# Crystals that contain phosphorus, with calculated band gap and net spin moment per atom

Using VASP and HSE06, the band gap and net spin moment per atom were calculated for 10 crystals that contain phosphorus. The results are tabulated below. The geometries were taken from an earlier relaxation performed with PBEsol.

```
crystal,structure,band gap (eV),net moment per atom (μB)
CrP,rock salt,0.00,0.00
KCrP2O7,C2,4.91,0.27
Cs2TiPCl,P-6m2,0.00,0.37
Na6Mn2AsPC2O14,Pm,3.91,0.38
LiMnPO4,I-4,4.93,0.71
LiMnPO4,R-3,5.07,0.71
LiMnPO4,Pnma,4.79,0.71
Fe2P2O7,C2/m,1.10,0.73
LiCrPBr,P3m1,1.37,0.75
CaMn2P2,P-3m1,0.00,1.22
```

No clear relation between the net spin moment per atom and the band gap is apparent in this table. The largest net spin moment per atom in the table belongs to CaMn2P2 (1.22 μB), and the smallest to CrP (0.00 μB).